## Films that contain lead: calculated mean nearest-neighbour distance and band gap

I calculated the mean nearest-neighbour distance and band gap of 12 films that contain lead with PBEsol in VASP and list the results in the table below.

| crystal | crystal structure | film | mean nearest-neighbour distance (Å) | band gap (eV) |
|---|---|---|---|---|
| SiPbC2(11-20) | R3m | 8.5 Å | 1.9469 | 0.0 |
| GePbC(11-20) | P-3m1 | 5.8 Å | 1.9936 | 0.0 |
| Li2GePbS4(100) | I-42m | 13.0 Å | 2.3651 | 2.0 |
| Pb6SeS5(10-10) | P-3m1 | 3.6 Å | 2.6317 | 0.8 |
| PtPb4(001) | Ccce | 13.3 Å | 2.7940 | 0.0 |
| Pb5TeSe2S2(11-20) | R-3m | 6.5 Å | 2.8272 | 0.0 |
| Pb3TeSeS(100) | I4mm | 4.4 Å | 2.8534 | 1.3 |
| Pb5Te2Se2S(11-20) | R3m | 8.8 Å | 2.8585 | 1.0 |
| Pb2TeSe(11-20) | R-3m | 4.5 Å | 2.8755 | 1.3 |
| Pt2SnPb3Te6(110) | – | 10 Å, Pt at the surface | 2.9505 | 0.0 |
| BaPb(100) | Cmcm | 10.6 Å | 3.3146 | 0.0 |
| Sn2Pb3(0001) | – | 15 Å, Sn at the surface | 3.3412 | 0.0 |

I find the largest mean nearest-neighbour distance for Sn2Pb3(0001) and the smallest for SiPbC2(11-20), at 3.3412 Å and 1.9469 Å respectively. No consistent trend links the mean nearest-neighbour distance to the band gap among these crystals. For Pb5TeSe2S2(11-20) and Pb5Te2Se2S(11-20), the band gaps (0.0 eV and 1.0 eV) differ clearly, although the mean nearest-neighbour distances (2.8272 Å and 2.8585 Å) are nearly the same.